Computed density of states near the Fermi level and work function of sheets that contain zirconium

I calculated the density of states near the Fermi level and work function of 7 sheets that contain zirconium with PBE, using GPAW, and collected the results in the following table. For the geometry, structures that had previously been relaxed with PBE+D3(BJ) were used.

| crystal | form | DOS within 0.2 eV of the Fermi level (states/eV per atom) | work function (eV) |
|---|---|---|---|
| ZrTiSn2Se8 | 2 layers | 0.24 | 5.648 |
| ZrTaS4 | single layer | 0.36 | 5.254 |
| ZrTe2 | parallel, Te over Te | 0.32 | 4.779 |
| ZrSnSe4 | single layer | 0.22 | 5.724 |
| ZrMo2S6 | 2 layers | 0.58 | 6.080 |
| ZrHfNbTe6 | single layer | 0.53 | 4.630 |
| Zr2HfSnTe8 | single layer | 0.29 | 4.924 |

The density of states near the Fermi level ranged from 0.22 states/eV per atom for ZrSnSe4 to 0.58 states/eV per atom for ZrMo2S6. No clear relation between density of states near the Fermi level and work function could be seen in this table. Splitting the table into the 3 crystals that contain tin and the rest gave a mean density of states near the Fermi level of 0.25 states/eV per atom for the first group and 0.45 states/eV per atom for the second.